For 8 crystals of space group I-42d that contain sulfur, the lattice parameter c, effective electron mass and band gap given here were obtained from calculations with PBEsol, performed in Quantum ESPRESSO. Of the quantities listed, the mean atomic mass alone is taken from the formula and not from the calculations. Band gaps from PBEsol are, as a rule, somewhat smaller than the measured ones.

```
crystal    c (Å)  mean atomic mass (u)  electron mass (mₑ)  band gap (eV)
SnS2     10.0252                 60.94                 0.3            1.7
AlCuS2   10.4578                 38.66                 0.2            1.7
TiS2      9.9576                 37.33                 1.3            1.4
ZnBeS2   10.0633                 34.63                 0.4            3.0
CuBS2     9.0138                 34.62                 0.4            1.6
SiS2      8.6062                 30.74                 0.5            2.9
Al2CS     9.6792                 24.51                 0.3            1.5
B2CS      8.1770                 16.42                 0.4            1.2
```

The table shows a tendency for the lattice parameter c to increase along with the mean atomic mass, such that crystals with a higher mean atomic mass mostly have a larger lattice parameter c. SnS2 and AlCuS2 do not follow the tendency. The mean atomic mass is 60.94 u for SnS2 and 38.66 u for AlCuS2, so higher for SnS2, while the lattice parameter c of SnS2 (10.0252 Å) is smaller than that of AlCuS2 (10.4578 Å).